Computed transverse speed of sound, elastic constant C11 and Young's modulus across crystals that contain carbon

Calculations with GFN1-xTB in tblite 0.8.0 gave the transverse speed of sound, elastic constant C11 and Young's modulus shown here. The set covers 17 crystals that contain carbon. Some of these crystals exist only on paper. Whether all of them can be made is not shown by calculations like these.

```
crystal    structure  transverse speed of sound (km/s)  C11 (GPa)  Young's modulus (GPa)
GeSnC12          R3m                               5.8        716                    459
Ti4C3N         Pm-3m                               5.1        451                    350
TiSi4C5        I-4m2                               5.3        373                    239
NbSi3Ge3C        R3m                               1.8         45                     41
GeSnC8           R3m                               4.5        524                    307
HfV3C4         Pm-3m                               3.7        494                    292
Ge7C5             R3                               3.7        233                    183
Si7GeSnC7       P3m1                               4.9        316                    237
Si3C5          P-43m                               7.4        416                    420
Si3Ge3PbC       P3m1                               2.7        140                     96
Ti4VC5          R-3m                               5.0        450                    340
Si9SnC2           P3                               4.2        199                    138
Ti3CN2         P-3m1                               4.6        402                    295
SiC3           P-4m2                               8.3        602                    539
TiVCN         P4/mmm                               4.3        368                    289
SiC            P-6m2                               6.5        376                    303
SiC5           P-3m1                               9.1        732                    657
```

Of all entries, SiC5 shows the highest Young's modulus, 657 GPa. At the other end is NbSi3Ge3C, with 41 GPa. A higher Young's modulus usually goes with a higher elastic constant C11 in this table. Si3C5 goes against this. Its Young's modulus is higher than that of GeSnC8 (420 GPa against 307 GPa). Yet its elastic constant C11 is lower (416 GPa against 524 GPa).